**Computed volume per atom, degree of spin polarisation near the Fermi level and maximum atomic spin moment for a set of crystals that contain platinum**

For 6 crystals that contain platinum, the volume per atom, degree of spin polarisation near the Fermi level and maximum atomic spin moment were calculated with BEEF-vdW in VASP, and the table gathers the results.

| crystal | structure | volume per atom (Å³) | degree of spin polarisation (%) | max. spin moment of an atom (μB) |
|---|---|---|---|---|
| Ni2Pt | CdI2 type | 13.034 | 76 | 0.747 |
| Fe2CoPt5 | I4/mmm | 14.625 | 41 | 3.165 |
| Fe2NiPt5 | I4/mmm | 14.640 | 52 | 3.215 |
| CoPt3 | Cu3Au type | 14.916 | 40 | 2.040 |
| MnFe2Pt5 | I4/mmm | 14.998 | 33 | 3.813 |
| Fe2PdPt5 | I4/mmm | 15.159 | 43 | 3.269 |

Across the table, volumes per atom run from 13.034 Å³ for Ni2Pt to 15.159 Å³ for Fe2PdPt5. Sorting the table by maximum atomic spin moment reveals a broad trend: crystals with a larger maximum atomic spin moment mostly have a larger volume per atom too. Fe2CoPt5 and CoPt3 do not fit the pattern. The maximum atomic spin moment of Fe2CoPt5, 3.165 μB, is larger than that of CoPt3, 2.040 μB, but its volume per atom is smaller: 14.625 Å³ versus 14.916 Å³.